## Work function and density of states near the Fermi level for films that contain tungsten

The data set covers 9 films that contain tungsten. Their work function and density of states near the Fermi level are computed values, from PBE calculations run in CP2K.

| crystal | crystal structure | film | work function (eV) | DOS within 0.2 eV of the Fermi level (states/eV per atom) |
|---|---|---|---|---|
| Nb2WMo2(100) | – | 13 Å, W at the surface | 4.2 | 0.8 |
| Ti2W7(001) | – | 14 Å, Ti at the surface | 3.2 | 0.8 |
| WP2(010) | Cmc2_1 | 5.5 Å | 5.2 | 0.8 |
| W2Mo(010) | Fmmm | 11.3 Å | 4.8 | 0.7 |
| V3WC2(10-10) | – | 10 Å, W at the surface | 4.0 | 0.6 |
| Nb3W3Si8Ge4(010) | – | 12 Å, Ge at the surface | 4.4 | 0.5 |
| NbWO4(010) | – | 11 Å, O at the surface | 4.5 | 0.5 |
| W2SeO3(100) | – | 10 Å, Se at the surface | 4.0 | 0.4 |
| Ta2WN3(10-10) | – | 9 Å, N at the surface | 4.7 | 0.4 |

There is no discernible trend connecting density of states near the Fermi level with work function in this set.